Computed minimum direct gap and ionisation energy for a set of films that contain aluminium

The table holds minimum direct gap and ionisation energy for 20 films that contain aluminium. The values come from PBE calculations run in CP2K.

| crystal | crystal structure | film | minimum direct gap (eV) | ionisation energy (eV) |
|---|---|---|---|---|
| AlGa4P5(100) | Imm2 | 5.8 Å | 0.8 | 5.619 |
| AlGa2In3N6(10-10) | P31m | 5.1 Å | 0.6 | 5.218 |
| Y2ScAlN4(11-20) | R3m | 6.6 Å | 1.3 | 3.237 |
| AlGa2In2As5(11-20) | R3m | 8.4 Å | 1.1 | 5.037 |
| AlP(10-10) | wurtzite | 16.8 Å | 2.1 | 5.915 |
| AlBPN(11-20) | P3m1 | 7.9 Å | 1.7 | 5.281 |
| AlAs(110) | zinc blende | 10.1 Å | 1.3 | 5.380 |
| AlIn5N6(10-10) | P31m | 10.5 Å | 0.6 | 5.352 |
| LaAlO3(100) | I4/mcm | 10.8 Å | 3.6 | 6.157 |
| Sc3AlIn2N6(100) | C2/m | 6.8 Å | 1.7 | 3.843 |
| Sc2AlInN4(010) | C2/m | 4.8 Å | 0.3 | 3.861 |
| ScAlO3(11-20) | R-3 | 5.1 Å | 3.4 | 6.334 |
| AlGa2AsPN(010) | – | 7 Å, As at the surface | 1.8 | 5.430 |
| Al4Bi2SbP(11-20) | P3m1 | 10.8 Å | 0.9 | 4.578 |
| AlGaIn2N4(11-20) | P3m1 | 6.7 Å | 1.0 | 5.497 |
| ScAl2InO6(010) | P2_1/c | 7.7 Å | 1.6 | 5.867 |
| AlGaAsN(11-20) | P3m1 | 5.3 Å | 1.2 | 5.025 |
| YAlO3(11-20) | R-3c | 10.6 Å | 4.0 | 6.607 |
| KAlBrF3(100) | – | 7 Å, Br at the surface | 4.5 | 7.111 |
| TaAlO4(010) | Pbcn | 17.1 Å | 3.2 | 6.918 |

The largest minimum direct gap in the table belongs to KAlBrF3(100) (4.5 eV), the smallest to Sc2AlInN4(010) (0.3 eV). Where the ionisation energy is higher, the minimum direct gap is mostly larger too.

An exception: AlGa4P5(100), with ionisation energy 5.619 eV, has a minimum direct gap of 0.8 eV, while Sc3AlIn2N6(100), with ionisation energy 3.843 eV, has 1.7 eV. So AlGa4P5(100) has the higher ionisation energy, but its minimum direct gap is smaller. Averaged over the 5 crystals that contain oxygen, the minimum direct gap is 3.2 eV. For the remaining crystals it is 1.4 eV.